## Table of calculated net spin moment per atom and degree of spin polarisation near the Fermi level for crystals that contain titanium

The net spin moment per atom and degree of spin polarisation near the Fermi level reported here for 9 crystals that contain titanium are calculated values. They were obtained with SIESTA, using PBEsol.

| crystal | structure | net moment per atom (μB) | degree of spin polarisation (%) |
|---|---|---|---|
| SrHfTi2O6 | R32 | 0.09 | 26 |
| YTiO3 | P6_3/mmc | 0.02 | 24 |
| TiTaO4 | P-4m2 | 0.15 | 82 |
| ZrTiN2 | P-6m2 | 0.11 | 17 |
| TiCrCN | P4/mmm | 0.37 | 40 |
| TiCu | CsCl type | 0.41 | 1 |
| TiCrN2 | P4/mmm | 0.61 | 0 |
| TiClF | P6_3/mmc | 0.37 | 50 |
| TiCr2S4 | C2/m | 0.86 | 29 |

The highest degree of spin polarisation near the Fermi level in the table is found for TiTaO4, at 82 %, and the lowest for TiCrN2, at 0 %. When the crystals are compared by net spin moment per atom, no consistent trend in the degree of spin polarisation near the Fermi level is observed.